# Table of mean nearest-neighbour distance and Debye temperature for crystals that contain indium

For 15 crystals that contain indium, the table gives the mean nearest-neighbour distance and Debye temperature as calculated with PBEsol in the unnamed plane-wave code.

| crystal | structure | mean nearest-neighbour distance (Å) | elastic Debye temperature (K) |
|---|---|---|---|
| Sc2GaIn2N5 | Cm | 2.1998 | 587.6 |
| ScIn3N4 | Pm-3m | 2.3051 | 544.1 |
| Mg2GaIn3O8 | R-3m | 2.0451 | 478.3 |
| GaIn2N3 | Imm2 | 2.0192 | 430.9 |
| ScIn5N6 | P3m1 | 2.1374 | 385.2 |
| Ga3In2As2P3 | R3m | 2.4228 | 324.4 |
| Al2In2BiP3 | Amm2 | 2.4745 | 280.7 |
| In2Ni3Au | P6/mmm | 2.5766 | 280.3 |
| MgGaInS4 | R3m | 2.4318 | 245.8 |
| InCuSeS | C2 | 2.3778 | 236.9 |
| AlGaInSb3 | P6_3mc | 2.6879 | 228.9 |
| AlIn2BiAs2 | Cm | 2.5758 | 218.1 |
| In3Sb2P | Imm2 | 2.6428 | 217.9 |
| InCuAg2 | Pmm2 | 2.8013 | 216.4 |
| In2CuAg | Pmm2 | 2.8007 | 167.3 |

Crystals with a higher Debye temperature mostly have a smaller mean nearest-neighbour distance. One departure is seen for Sc2GaIn2N5, whose Debye temperature of 587.6 K is higher than the 430.9 K of GaIn2N3, while its mean nearest-neighbour distance of 2.1998 Å is larger than the 2.0192 Å of GaIn2N3. The table places Sc2GaIn2N5 at one end of the Debye temperature range, with 587.6 K, and In2CuAg at the other, with 167.3 K.